Table of mean nearest-neighbour distance and density for crystals that contain silicon

Here are 8 crystals that contain silicon with their mean nearest-neighbour distance and density, calculated with BEEF-vdW using VASP. Unlike the other columns, the mean atomic mass is simply worked out from the formula.

```
crystal      structure  mean nearest-neighbour distance (Å)  mean atomic mass (u)  density (g/cm³)
PtIrSi2         Pmc2_1                                 2.42                   111           12.285
W4Si3Ge5          Imm2                                 2.65                    99           11.089
TaWSi4          P4/mmm                                 2.64                    80            9.356
TiWSi2Ge2         F222                                 2.55                    72            8.094
VMoSi4            Cmme                                 2.57                    43            5.454
Si3Sb4          P6_3/m                                 2.66                    82            4.058
SiGe       zinc blende                                 2.43                    50            3.791
Ca6SiGeO2        Fm-3m                                 2.57                    37            2.895
```

For these crystals, the mean nearest-neighbour distance does not follow the mean atomic mass in any obvious way.